### Lattice parameter a, lattice thermal conductivity at 300 K, Young's modulus and elastic constant C33 of crystals of space group I-42m

Here you will find 14 crystals of space group I-42m, each with its lattice parameter a, lattice thermal conductivity at 300 K, Young's modulus and elastic constant C33 as calculated in UPET 0.3.1 at the PET-OMAD-S level.

\begin{tabular}{lrrrr}
\hline
crystal & a (Å) & lattice thermal conductivity at 300 K (W/(m K)) & Young's modulus (GPa) & C33 (GPa) \\
\hline
MgAg2SnSe4 & 5.94 & 0.70 & 38.6 & 64 \\
CdAg2GeSe4 & 5.86 & 0.69 & 39.7 & 68 \\
InCd2AgSe4 & 6.08 & 3.13 & 41.0 & 61 \\
CdAg2SiSe4 & 5.81 & 0.62 & 42.0 & 71 \\
TlCd2AgSe4 & 6.11 & 3.64 & 42.1 & 61 \\
Mg2AlAgSe4 & 5.93 & 2.52 & 43.5 & 63 \\
AlCd2AgSe4 & 6.00 & 2.58 & 45.9 & 65 \\
Cu3SbTe4 & 6.03 & 3.07 & 46.5 & 69 \\
GaCd2AgSe4 & 6.01 & 2.69 & 46.7 & 64 \\
MgAg2SnS4 & 5.66 & 1.53 & 47.8 & 73 \\
Zn2AlAgSe4 & 5.76 & 3.76 & 63.0 & 80 \\
Zn2AlCuS4 & 5.31 & 14.26 & 89.1 & 109 \\
Al4SbAsP2 & 5.69 & 30.65 & 92.8 & 101 \\
Ga4SbAsP2 & 5.65 & 22.97 & 98.4 & 102 \\
\hline
\end{tabular}

The Young's modulus mostly rises along with the lattice thermal conductivity at 300 K. InCd2AgSe4 does not fit this tendency. Its lattice thermal conductivity at 300 K is higher than that of MgAg2SnS4 (3.13 W/(m K) against 1.53 W/(m K)), yet its Young's modulus is lower (41.0 GPa against 47.8 GPa). In the series AlCd2AgSe4 2.58 W/(m K), GaCd2AgSe4 2.69 W/(m K), InCd2AgSe4 3.13 W/(m K), TlCd2AgSe4 3.64 W/(m K), only one element changes, moving down its group, and the lattice thermal conductivity at 300 K goes up at every step. The 3 crystals that contain antimony have a mean lattice thermal conductivity at 300 K of 18.90 W/(m K), the others one of 3.28 W/(m K). Al4SbAsP2 has the highest lattice thermal conductivity at 300 K in the table, at 30.65 W/(m K), and CdAg2SiSe4 the lowest, at 0.62 W/(m K).